**Crystals with the Heusler structure: lattice parameter a and net spin moment per atom**

Below are 15 crystals with the Heusler structure. We calculated their lattice parameter a and net spin moment per atom with r2SCAN, using the unnamed plane-wave code. The mean atomic mass is not a calculated result. It follows from the formula.

```
crystal   a (Å)  net moment per atom (μB)  mean atomic mass (u)
SmLuIn2  7.5667                       1.5                 138.7
GdLuIn2  7.4589                       1.9                 140.5
TmInAg2  6.9509                       0.4                 124.9
TmInAu2  6.9501                       0.4                 169.4
FeRu2Pb  6.2828                       1.1                 116.3
MnGaPt2  6.1860                       1.1                 128.7
TiCo2Sn  6.0568                       0.5                  71.1
MnRh2Ge  6.0367                       1.3                  83.3
MnNi2Sn  6.0201                       1.1                  72.8
Al2CoPt  5.9435                       0.3                  77.0
TaAlCo2  5.9211                       0.5                  81.4
MnAlNi2  5.7650                       1.2                  49.8
Al2CoNi  5.7202                       0.3                  42.9
MnAlCo2  5.6613                       1.0                  49.9
MnGaRu2  4.2167                       0.0                  81.7
```

MnGaRu2 has the smallest lattice parameter a of all entries. SmLuIn2 has the largest lattice parameter a. As a rule, a larger lattice parameter a comes with a higher mean atomic mass. There may be exceptions.

The trend is not strict. For TiCo2Sn the lattice parameter a is 6.0568 Å, for MnGaRu2 it is 4.2167 Å. So TiCo2Sn has the larger lattice parameter a. But the mean atomic mass of TiCo2Sn (71.1 u) is lower than that of MnGaRu2 (81.7 u). 4 crystals in the table contain indium. Their mean lattice parameter a is 7.2317 Å. For the others, the mean is 5.8009 Å.